# Mean nearest-neighbour distance and formation energy for a set of crystals that contain fluorine

Below are 14 crystals that contain fluorine. Their mean nearest-neighbour distance and formation energy were calculated using PBEsol as implemented in VASP.

<table>
<tr><th>crystal</th><th>structure</th><th>mean nearest-neighbour distance (Å)</th><th>formation energy (eV/atom)</th></tr>
<tr><td>Cd2HgF6</td><td>C2/c</td><td>2.3401</td><td>-1.92</td></tr>
<tr><td>AlCuF4</td><td>Cmmm</td><td>1.8630</td><td>-2.56</td></tr>
<tr><td>AlInF6</td><td>R-3</td><td>1.8470</td><td>-3.04</td></tr>
<tr><td>Cs4IClF2</td><td>P4/mbm</td><td>3.0442</td><td>-2.18</td></tr>
<tr><td>YAg2Te2F</td><td>Cmmm</td><td>2.6881</td><td>-1.11</td></tr>
<tr><td>CaHgF4</td><td>P4/mmm</td><td>2.3640</td><td>-2.69</td></tr>
<tr><td>MgCuNF</td><td>P3m1</td><td>1.8677</td><td>-0.69</td></tr>
<tr><td>CsRbKCrF6</td><td>F-43m</td><td>2.2220</td><td>-2.83</td></tr>
<tr><td>Li2AgF6</td><td>Cmmm</td><td>1.9483</td><td>-1.75</td></tr>
<tr><td>ZnCd2Br4F2</td><td>I4/mmm</td><td>2.3246</td><td>-1.22</td></tr>
<tr><td>Zn2PF</td><td>R-3m</td><td>2.4325</td><td>-0.62</td></tr>
<tr><td>Ba4Cl5F3</td><td>P-43m</td><td>2.9639</td><td>-2.98</td></tr>
<tr><td>LiAgF2</td><td>P6_3/mmc</td><td>2.1295</td><td>-1.93</td></tr>
<tr><td>KInAg2F6</td><td>Fm-3m</td><td>2.3088</td><td>-1.70</td></tr>
</table>

Across these crystals, the formation energy shows no clear trend with the mean nearest-neighbour distance. Zn2PF has the highest formation energy in the table (-0.62 eV/atom), and AlInF6 the lowest formation energy (-3.04 eV/atom). AlCuF4 and MgCuNF have nearly the same mean nearest-neighbour distance (1.8630 Å and 1.8677 Å) but clearly different formation energies (-2.56 eV/atom and -0.69 eV/atom).